The table below lists the shear modulus and elastic constant C33 of 14 crystals of space group R3, calculated with MACE-MPA-0+D3(BJ) in MACE. Unlike the other columns, the mean atomic mass comes from the formula alone and not from the calculations.

<table>
<tr><th>crystal</th><th>mean atomic mass (u)</th><th>shear modulus (GPa)</th><th>C33 (GPa)</th></tr>
<tr><td>ScIn3O6</td><td>48.54</td><td>66.20</td><td>214.8</td></tr>
<tr><td>GaBi3O6</td><td>79.27</td><td>17.37</td><td>83.9</td></tr>
<tr><td>Cd2GeSnO6</td><td>51.22</td><td>77.15</td><td>200.3</td></tr>
<tr><td>NaLiTa2O6</td><td>48.78</td><td>79.07</td><td>227.2</td></tr>
<tr><td>Hf3Si3N8</td><td>52.27</td><td>82.94</td><td>313.6</td></tr>
<tr><td>Ce2CdSnO6</td><td>60.74</td><td>28.93</td><td>60.5</td></tr>
<tr><td>ScGaIn2O6</td><td>44.03</td><td>69.85</td><td>231.5</td></tr>
<tr><td>LaGaIn2O6</td><td>53.43</td><td>54.26</td><td>171.8</td></tr>
<tr><td>Mg2TiSnO6</td><td>31.12</td><td>79.00</td><td>235.6</td></tr>
<tr><td>MgTiCdSnO6</td><td>39.93</td><td>63.86</td><td>227.2</td></tr>
<tr><td>HfCdCl6</td><td>62.95</td><td>7.46</td><td>18.5</td></tr>
<tr><td>Ga2InBiO6</td><td>55.92</td><td>63.89</td><td>201.2</td></tr>
<tr><td>YAl3O6</td><td>26.58</td><td>102.68</td><td>305.1</td></tr>
<tr><td>YGaIn2O6</td><td>48.43</td><td>60.57</td><td>204.4</td></tr>
</table>

The shear modulus ranges from 7.46 GPa for HfCdCl6 to 102.68 GPa for YAl3O6. In general, the shear modulus tends to be higher where the elastic constant C33 is higher, though not in every case. MgTiCdSnO6 goes against this trend. Its elastic constant C33 is higher than that of Cd2GeSnO6, 227.2 GPa against 200.3 GPa. Yet its shear modulus is lower, 63.86 GPa against 77.15 GPa. For the 4 crystals in the table that contain cadmium, the mean shear modulus comes to 44.35 GPa. The remaining crystals have a mean of 67.58 GPa.